Lanthanum-doped crystals compared by density of states near the Fermi level and change in volume per atom

The table lists the density of states near the Fermi level and change in volume per atom of 8 lanthanum-doped crystals, calculated with r2SCAN+SOC in the unnamed plane-wave code.

```
crystal  crystal structure                      defect  DOS within 0.4 eV of the Fermi level (states/eV per atom)  change in volume (%)
YB4                 P4/mbm  La-doped, cell of 40 atoms                                                       0.11                  1.37
CaNbPd6             P4/mmm  La-doped, cell of 32 atoms                                                       0.25                  1.05
YC2                 I4/mmm  La-doped, cell of 24 atoms                                                       0.26                  2.89
BaGa6Ir             P4/mmm  La-doped, cell of 32 atoms                                                       0.36                 -1.60
TiN              rock salt  La-doped, cell of 54 atoms                                                       0.40                  3.40
BaMoO3    cubic perovskite  La-doped, cell of 40 atoms                                                       0.40                 -0.34
MoN                 P6_3mc  La-doped, cell of 32 atoms                                                       0.41                  4.59
Y5Si3             P6_3/mcm  La-doped, cell of 32 atoms                                                       0.57                  1.18
```

The density of states near the Fermi level is highest for La-doped Y5Si3 (0.57 states/eV per atom) and lowest for La-doped YB4 (0.11 states/eV per atom). Knowing the density of states near the Fermi level of a crystal in this table says little about its change in volume per atom.